For 7 point defects in crystals that contain niobium, the distance to the site's neighbours, change in volume per atom and substitution energy were calculated in UPET at the PET-OMAD-S level and are listed below.

```
crystal  crystal structure                      defect  mean distance to neighbours (Å)  change in volume (%)  substitution energy (eV)
Nb                     bcc  Zr-doped, cell of 32 atoms                             2.90                   0.6                     0.293
NbC              rock salt   S-doped, cell of 54 atoms                             2.46                   1.8                     0.114
NbMoN2               P-6m2  Sn-doped, cell of 36 atoms                             2.31                   1.9                     2.690
HfNbC2                R-3m  Zr-doped, cell of 28 atoms                             2.29                   1.1                    -0.573
YNbN2             P6_3/mmc  Ta-doped, cell of 32 atoms                             2.22                  -0.1                    -0.077
TaNbCN                Pmm2   W-doped, cell of 32 atoms                             2.19                  -0.5                     0.639
TaNbO5                P2/m   W-doped, cell of 28 atoms                             1.93                  -0.7                     1.831
```

Change in volume per atom ranges from -0.7 % for W-doped TaNbO5 up to 1.9 % for Sn-doped NbMoN2. Where distance to the site's neighbours is larger, change in volume per atom is usually larger too. Compare Zr-doped Nb with Sn-doped NbMoN2. The distance to the site's neighbours of Zr-doped Nb is larger (2.90 Å against 2.31 Å), yet its change in volume per atom (0.6 %) is smaller than that of Sn-doped NbMoN2 (1.9 %). For these neutral defects, the energies assume exchange of atoms with the pure elements.